## Table of mean nearest-neighbour distance and minimum direct gap for crystals of space group Pm

This table gives the mean nearest-neighbour distance and minimum direct gap for 17 crystals of space group Pm. The values come from calculations with r2SCAN+rVV10, done in VASP 6.6.1. These calculations do not show whether all of these crystals can be made. Some exist only on paper.

| crystal | mean nearest-neighbour distance (Å) | minimum direct gap (eV) |
|---|---|---|
| WMoSeS3 | 2.426 | 1.62 |
| Al2In2AsP3 | 2.429 | 1.37 |
| Ge2SeS | 2.465 | 1.15 |
| Ge8Te3Se4S | 2.562 | 0.83 |
| HfSn3SeS7 | 2.567 | 0.91 |
| Ge4TeSe3 | 2.572 | 0.99 |
| Ge3SnTeSe3 | 2.620 | 0.80 |
| W4Te7Se | 2.679 | 0.94 |
| Sn4TeSeS2 | 2.682 | 0.94 |
| MgPbSeS | 2.694 | 0.60 |
| Sn8Te3Se4S | 2.776 | 0.87 |
| Sn4TeSe3 | 2.783 | 0.99 |
| Sn4Te2SeS | 2.802 | 0.49 |
| Ge3PbTe4 | 2.813 | 0.75 |
| Pb4TeSe2S | 2.949 | 0.56 |
| Pb4Te2SeS | 2.993 | 0.80 |
| Pb8Te3Se4S | 3.028 | 0.56 |

The minimum direct gap of WMoSeS3 is 1.62 eV, the largest in the table. The minimum direct gap of Sn4Te2SeS is 0.49 eV, the smallest. Crystals with a larger minimum direct gap mostly have a smaller mean nearest-neighbour distance. There are exceptions.

Compare Sn4TeSe3 with Ge8Te3Se4S. The minimum direct gap is larger for Sn4TeSe3 (0.99 eV) than for Ge8Te3Se4S (0.83 eV). Still, the mean nearest-neighbour distance of Sn4TeSe3 is larger, at 2.783 Å against 2.562 Å. The mean minimum direct gap is 0.65 eV for the 5 crystals that contain lead. It is 0.99 eV for the remaining crystals.